### Calculated values of band gaps across crystals that contain thallium

Below we give the band gaps for 9 crystals that contain thallium, as calculated with rSCAN in GPAW 26.7.0. Unlike the other columns, the mean atomic mass is not a calculated result. It follows from the formula alone.

<table>
<tr><th>crystal</th><th>structure</th><th>mean atomic mass (u)</th><th>band gap (eV)</th></tr>
<tr><td>TlSe</td><td>P6_3/mmc</td><td>141.68</td><td>0.00</td></tr>
<tr><td>LuTl3</td><td>Cu3Au type</td><td>197.03</td><td>0.00</td></tr>
<tr><td>TlCuS2</td><td>P-4m2</td><td>83.01</td><td>0.00</td></tr>
<tr><td>TlCuTe2</td><td>P-4m2</td><td>130.78</td><td>0.00</td></tr>
<tr><td>InTlTe2</td><td>I4/mcm</td><td>143.60</td><td>0.88</td></tr>
<tr><td>YTlTe2</td><td>I4/mcm</td><td>137.12</td><td>1.40</td></tr>
<tr><td>TlI</td><td>rock salt</td><td>165.64</td><td>2.35</td></tr>
<tr><td>TlBr</td><td>rock salt</td><td>142.14</td><td>2.39</td></tr>
<tr><td>TlCl</td><td>rock salt</td><td>119.91</td><td>2.58</td></tr>
</table>

The band gap drops steadily through TlCl 2.58 eV, TlBr 2.39 eV, TlI 2.35 eV, where a single element descends its group. We find no clear trend linking the band gap to the mean atomic mass across these crystals.